Listed below are the distance to the site's neighbours and change in volume per atom of 11 arsenic-doped crystals that contain phosphorus. All values are calculated, with PBEsol as the method and GPAW 26.7.0 as the program.

```
crystal,crystal structure,defect,mean distance to neighbours (Å),change in volume (%)
NbP,I4_1md,"As-doped, cell of 36 atoms",2.567,0.560
MoP,WC type,"As-doped, cell of 36 atoms",2.493,0.665
CaCd2P2,P-3m1,"As-doped, cell of 30 atoms",2.824,0.684
AlP,zinc blende,"As-doped, cell of 32 atoms",2.438,0.687
CdGeP2,I-42d,"As-doped, cell of 32 atoms",2.513,0.763
Zn2PBr,P3m1,"As-doped, cell of 36 atoms",2.368,0.763
SrCuP,P6_3/mmc,"As-doped, cell of 24 atoms",2.437,0.997
Na3AlP2,Ibam,"As-doped, cell of 24 atoms",2.517,1.003
BP,zinc blende,"As-doped, cell of 32 atoms",2.040,1.030
BPO4,I-4,"As-doped, cell of 30 atoms",1.707,1.702
YPO4,I4_1/amd,"As-doped, cell of 36 atoms",1.698,1.772
```

In general, the larger the distance to the site's neighbours, the smaller the change in volume per atom, with some exceptions. As-doped Na3AlP2 and As-doped AlP form an exception: the larger distance to the site's neighbours belongs to As-doped Na3AlP2 (2.517 Å, compared with 2.438 Å), whereas its change in volume per atom (1.003 %) is larger than that of As-doped AlP (0.687 %). The values of distance to the site's neighbours are bounded by those of As-doped CaCd2P2 and As-doped YPO4, at 2.824 Å and 1.698 Å respectively.